Crystals of space group P4/mmm: calculated minimum optical phonon frequency, elastic constant C13 and mean nearest-neighbour distance

Using PET-OMat-S within UPET, we calculated the minimum optical phonon frequency, elastic constant C13 and mean nearest-neighbour distance of 17 crystals of space group P4/mmm. The results are collected in the table. Values of the mean atomic mass follow from the formula of each crystal and are not calculation results.

```
crystal     min. optical phonon at Γ (cm⁻¹)  C13 (GPa)  mean nearest-neighbour distance (Å)  mean atomic mass (u)
Ga2NiPt                                60.7     151.77                                2.589                 98.30
Mn4Ga5Ni                               58.4      81.04                                2.605                 62.71
ZnAl3Co12                              73.0     160.02                                2.524                 53.35
SrYFe2O5                               17.4      62.56                                2.126                 40.91
GePb3Se4                             -121.0      14.43                                2.964                126.26
BaGa4Cu3                               66.6      44.64                                2.665                 75.86
Al3Co2Ag                               70.7     102.16                                2.526                 51.11
Al3Cu2Ag                               43.7      86.12                                2.639                 52.65
TiTaCo6                               138.7     170.01                                2.533                 72.80
Cs2MgPbBr6                           -106.5       9.46                                3.013                 97.67
Sr2NbVO6                              -97.3      78.72                                2.169                 41.51
TiTaNb2N4                            -194.2     146.75                                2.169                 58.83
GaInCo6N2                              70.3     119.21                                2.046                 56.62
Ag2PtIr                                52.7     128.61                                2.741                150.76
TiCo6W                                134.9     158.91                                2.523                 73.16
K2NbSbO6                             -183.8      56.68                                2.185                 38.89
Nb3W                                  134.3     162.56                                2.840                115.64
```

Of all entries, TiTaCo6 shows the highest elastic constant C13, 170.01 GPa, whereas the elastic constant C13 of Cs2MgPbBr6, 9.46 GPa, is the lowest. With some exceptions, the crystals with a higher minimum optical phonon frequency also show a higher elastic constant C13.

A counterexample is given by BaGa4Cu3 and TiTaNb2N4. With a minimum optical phonon frequency of 66.6 cm⁻¹, BaGa4Cu3 exceeds TiTaNb2N4 (-194.2 cm⁻¹) in this respect, but its elastic constant C13, 44.64 GPa, is lower than the 146.75 GPa found for TiTaNb2N4. Crystals that contain titanium, 3 in number, show a mean elastic constant C13 of 158.56 GPa, whereas the others show a mean of 89.86 GPa. The phonon frequencies are tabulated with imaginary values reported as negative numbers. Any such value signals that the structure is not stable in this configuration.